**Crystals that contain rubidium: maximum atomic spin moments**

Listed below are 14 crystals that contain rubidium with their maximum atomic spin moments, as obtained from r2SCAN calculations in VASP 6.6.1. The crystal structures were relaxed beforehand with PBE+U. Mean atomic mass: obtained from the formula, not computed.

```json
[
  {"crystal": "Rb2MnSnO3 (Pnma)", "max. spin moment of an atom (μB)": 4.3, "mean atomic mass (u)": 56},
  {"crystal": "RbFe2F7 (Cmmm)", "max. spin moment of an atom (μB)": 4.2, "mean atomic mass (u)": 33},
  {"crystal": "Rb4Fe3O6 (C2/m)", "max. spin moment of an atom (μB)": 3.2, "mean atomic mass (u)": 47},
  {"crystal": "Rb2Co2As2O7 (Imm2)", "max. spin moment of an atom (μB)": 2.9, "mean atomic mass (u)": 42},
  {"crystal": "RbCoCu2O3 (Pnma)", "max. spin moment of an atom (μB)": 2.8, "mean atomic mass (u)": 46},
  {"crystal": "RbKCoO2 (P2_12_12_1)", "max. spin moment of an atom (μB)": 2.4, "mean atomic mass (u)": 43},
  {"crystal": "Rb3Cr2O2F7 (C2/c)", "max. spin moment of an atom (μB)": 2.1, "mean atomic mass (u)": 38},
  {"crystal": "Cs2RbV2F9 (P6_3/mmc)", "max. spin moment of an atom (μB)": 1.8, "mean atomic mass (u)": 45},
  {"crystal": "Rb3NiO3 (P2_1/c)", "max. spin moment of an atom (μB)": 1.8, "mean atomic mass (u)": 52},
  {"crystal": "Rb4Ni3HgF12 (R-3m)", "max. spin moment of an atom (μB)": 1.7, "mean atomic mass (u)": 47},
  {"crystal": "Rb2Ni3CuF12 (R-3m)", "max. spin moment of an atom (μB)": 1.4, "mean atomic mass (u)": 35},
  {"crystal": "Rb2NaNiF6 (Fm-3m)", "max. spin moment of an atom (μB)": 1.0, "mean atomic mass (u)": 37},
  {"crystal": "CsRb2VF7 (P4/mbm)", "max. spin moment of an atom (μB)": 1.0, "mean atomic mass (u)": 44},
  {"crystal": "RbVCd4O7 (P6_3mc)", "max. spin moment of an atom (μB)": 0.0, "mean atomic mass (u)": 54}
]
```

Between maximum atomic spin moment and mean atomic mass there is no evident correlation here. The largest maximum atomic spin moment in the table belongs to Rb2MnSnO3 (4.3 μB), the smallest maximum atomic spin moment to RbVCd4O7 (0.0 μB). Averaged over the 3 crystals that contain vanadium, the maximum atomic spin moment is 0.9 μB. Over the others it is 2.5 μB.

Not all of the crystals listed are necessarily obtainable, and calculations of this kind cannot decide this. Some exist only on paper.